For 10 films with (110) faces, the density of states near the Fermi level and net spin moment per atom were computed at the PBEsol level with FLEUR. The values are given in the table.

```
crystal         crystal structure                     film  DOS within 0.2 eV of the Fermi level (states/eV per atom)  net moment per atom (μB)
FeCo(110)               CsCl type                    5.9 Å                                                        0.8                     2.218
AlFeCo2(110)                    –   8 Å, Fe at the surface                                                        0.9                     1.146
FePt(110)                  P4/mmm                    3.8 Å                                                        1.0                     1.789
Co(110)                         –   9 Å, Co at the surface                                                        1.1                     1.689
Fe(110)                       bcc                    5.9 Å                                                        1.1                     2.525
CoW2(110)                       –  13 Å, Co at the surface                                                        1.2                     0.341
NiAuPd2(110)                    –   8 Å, Au at the surface                                                        1.4                     0.305
Fe3Ni5Ru2(110)                  –   9 Å, Ru at the surface                                                        1.4                     1.256
NiPt(110)                  P4/mmm                    3.8 Å                                                        1.6                     0.608
NiCu(110)                  P4/mmm                    3.5 Å                                                        1.8                     0.277
```

The extremes of the density of states near the Fermi level were 1.8 states/eV per atom for NiCu(110) and 0.8 states/eV per atom for FeCo(110). In general, a larger net spin moment per atom went together with a lower density of states near the Fermi level, although not in every case. The tendency did not hold for Fe(110) compared with AlFeCo2(110): with a larger net spin moment per atom (2.525 μB against 1.146 μB), Fe(110) had a higher density of states near the Fermi level, 1.1 states/eV per atom against 0.9 states/eV per atom. The 4 crystals that contain nickel had a mean density of states near the Fermi level of 1.6 states/eV per atom, compared with 1.0 states/eV per atom for the others.